The table below lists the band gap, volume per atom and density of 13 crystals of space group P4/mmm that contain oxygen, all calculated with r2SCAN in the unnamed code.

| crystal | band gap (eV) | volume per atom (Å³) | density (g/cm³) |
|---|---|---|---|
| ZrPbSeO2 | 1.34 | 18.97 | 7.2 |
| BaLaCo2O6 | 0.00 | 11.56 | 7.0 |
| Ba2SrSn3O9 | 1.74 | 13.86 | 6.9 |
| Sc2SnPbO6 | 0.00 | 13.17 | 6.5 |
| KTi2BiO6 | 2.26 | 11.82 | 6.2 |
| Ba2SrZr3O9 | 3.76 | 14.67 | 5.9 |
| Ba6GaBiO2 | 0.00 | 32.36 | 5.8 |
| CsKNb2O6 | 1.80 | 13.38 | 5.6 |
| CsNaNb2O6 | 1.82 | 13.15 | 5.5 |
| CsLiNb2O6 | 1.83 | 13.07 | 5.4 |
| BaSr5GaBiO2 | 0.00 | 27.86 | 5.3 |
| BaNaTi2O6 | 0.00 | 12.17 | 4.8 |
| Ca2Cr2O5 | 0.00 | 11.79 | 4.1 |

ZrPbSeO2 tops the list for density with 7.2 g/cm³, while Ca2Cr2O5 comes last with 4.1 g/cm³. Whatever connection there may be between density and volume per atom, it does not show up in these numbers. Mean atomic mass over volume per atom: that is all density is. In units of u and Å³, a factor of 1.6605 converts the ratio to g/cm³. Although CsLiNb2O6 and BaSr5GaBiO2 share nearly the same density (5.4 g/cm³ and 5.3 g/cm³), they differ clearly in volume per atom, with 13.07 Å³ and 27.86 Å³. The density climbs steadily along CsLiNb2O6 5.4 g/cm³, CsNaNb2O6 5.5 g/cm³, CsKNb2O6 5.6 g/cm³, where one element is swapped for the next one down its group.